# Debye temperature and mean nearest-neighbour distance in a set of crystals of space group Pm

This table gathers calculated Debye temperature and mean nearest-neighbour distance for 9 crystals of space group Pm. The calculations were done in the unnamed code with PBEsol.

| crystal | elastic Debye temperature (K) | mean nearest-neighbour distance (Å) |
|---|---|---|
| La2BrCl5 | 232 | 2.9282 |
| Ga4SeS3 | 215 | 2.3379 |
| Cr2Pd3Pt5 | 319 | 2.6998 |
| AlGa5As3PN2 | 384 | 2.1661 |
| Cs3RbPb4Br12 | 118 | 3.0800 |
| CuAg2Sn | 226 | 2.7982 |
| In4Se3S | 202 | 2.6071 |
| Ge2SnN4 | 442 | 1.8674 |
| Ga3AlN4 | 665 | 1.9186 |

- Ga3AlN4 has the highest Debye temperature here, 665 K, while Cs3RbPb4Br12 has the lowest Debye temperature, 118 K.
- On the whole, the mean nearest-neighbour distance goes down as the Debye temperature goes up: where the Debye temperature is higher, the mean nearest-neighbour distance tends to be smaller.
- The tendency does not hold everywhere. Compare La2BrCl5 and In4Se3S: the Debye temperature is 232 K for La2BrCl5 and 202 K for In4Se3S, while the mean nearest-neighbour distance is 2.9282 Å for La2BrCl5 and 2.6071 Å for In4Se3S, so the mean nearest-neighbour distance of La2BrCl5 is larger.
- Among the crystals that contain nitrogen, 3 in all, the mean Debye temperature is 497 K, while the remaining crystals average 219 K.